Crystals that contain mercury compared by volume per atom, Poisson's ratio and elastic constant C33

Here we compare 9 crystals that contain mercury by their volume per atom, Poisson's ratio and elastic constant C33. The values are not measured but calculated, with MACE-MPA-0 in MACE 0.3.16.

\begin{tabular}{lrrrr}
\hline
crystal & structure & volume per atom (Å³) & Poisson's ratio & C33 (GPa) \\
\hline
Mn6Hg2CN & P4/mmm & 12.9 & 0.244 & 201.3 \\
Zn3HgSeS3 & P3m1 & 22.7 & 0.319 & 116.4 \\
Zn4HgS5 & I-4m2 & 21.5 & 0.320 & 89.5 \\
ZnCdHgTe3 & P3m1 & 34.5 & 0.329 & 67.5 \\
CdHg2Te3 & P3m1 & 37.0 & 0.332 & 61.3 \\
Zn4CdHg3Se8 & R3m & 27.1 & 0.339 & 88.4 \\
Hg3TeSeS & P3m1 & 31.8 & 0.343 & 69.0 \\
Zn2HgO3 & P3m1 & 14.2 & 0.387 & 203.4 \\
ZrHgB2O6 & R-3 & 11.9 & 0.387 & 120.5 \\
\hline
\end{tabular}

Looking down the column for elastic constant C33, we find the highest value for Zn2HgO3 (203.4 GPa) and the lowest for CdHg2Te3 (61.3 GPa). Crystals with a higher elastic constant C33 mostly have a smaller volume per atom. An exception is Zn2HgO3: its elastic constant C33 is higher than that of ZrHgB2O6 (203.4 GPa against 120.5 GPa), yet its volume per atom is larger (14.2 Å³ against 11.9 Å³). Averaged over the 3 crystals that contain tellurium, the elastic constant C33 is 65.9 GPa. Over the remaining crystals it is 136.6 GPa. Calculations of this kind do not show whether all of these crystals can actually be made, and some of them exist only on paper.